For 7 crystals that contain platinum I computed the density of states near the Fermi level, degree of spin polarisation near the Fermi level and maximum atomic spin moment with revPBE. The calculations were carried out in Quantum ESPRESSO 7.5, and the table summarizes the results. For the geometries, I used structures relaxed beforehand with a different method, PBEsol.

<table>
<tr><th>crystal</th><th>DOS within 0.2 eV of the Fermi level (states/eV per atom)</th><th>degree of spin polarisation (%)</th><th>max. spin moment of an atom (μB)</th></tr>
<tr><td>Ni2PdPt (Cmmm)</td><td>1.52</td><td>66</td><td>0.78</td></tr>
<tr><td>CoNi2Pt (Pmmm)</td><td>1.17</td><td>68</td><td>1.89</td></tr>
<tr><td>CoCu2Pt (Pmmm)</td><td>1.06</td><td>72</td><td>1.83</td></tr>
<tr><td>FeNiPt2 (P-6m2)</td><td>1.05</td><td>61</td><td>2.91</td></tr>
<tr><td>FeNi2Pt (Cmmm)</td><td>1.00</td><td>61</td><td>2.96</td></tr>
<tr><td>Mn2Ni5Pt (Pmmm)</td><td>0.99</td><td>11</td><td>3.15</td></tr>
<tr><td>Co3Pt2Re3 (P-6m2)</td><td>0.97</td><td>14</td><td>1.04</td></tr>
</table>

As a rule, though not without exception, a crystal with a higher density of states near the Fermi level also has a higher degree of spin polarisation near the Fermi level here. The trend breaks down for Ni2PdPt relative to CoCu2Pt. Its density of states near the Fermi level is higher, at 1.52 states/eV per atom against 1.06 states/eV per atom, but its degree of spin polarisation near the Fermi level is lower, at 66 % against 72 %.